# Lattice parameter c and formation energy of crystals of space group I4_1/a that contain oxygen

Let's look at 10 crystals of space group I4_1/a that contain oxygen. We use VASP with PBE+U to calculate their lattice parameter c and formation energy, and the table sums them up.

| crystal | c (Å) | formation energy (eV/atom) |
|---|---|---|
| ZnNi2O4 | 8.123 | -1.24 |
| V2HgO4 | 8.810 | -1.98 |
| ScFe2O4 | 9.896 | -2.22 |
| V2CdO4 | 8.725 | -2.24 |
| V2ZnO4 | 8.485 | -2.36 |
| LuMn2O4 | 9.735 | -2.59 |
| MgV2O4 | 8.464 | -2.73 |
| Dy2Cr2O7 | 10.042 | -2.97 |
| Ho2Cr2O7 | 10.014 | -2.98 |
| La2V2O7 | 10.418 | -3.17 |

If we compare any two crystals, the one with the higher formation energy most often has the smaller lattice parameter c. Take ScFe2O4 and MgV2O4. The formation energy of ScFe2O4 is higher, -2.22 eV/atom against -2.73 eV/atom, but its lattice parameter c, 9.896 Å, is larger than that of MgV2O4, 8.464 Å.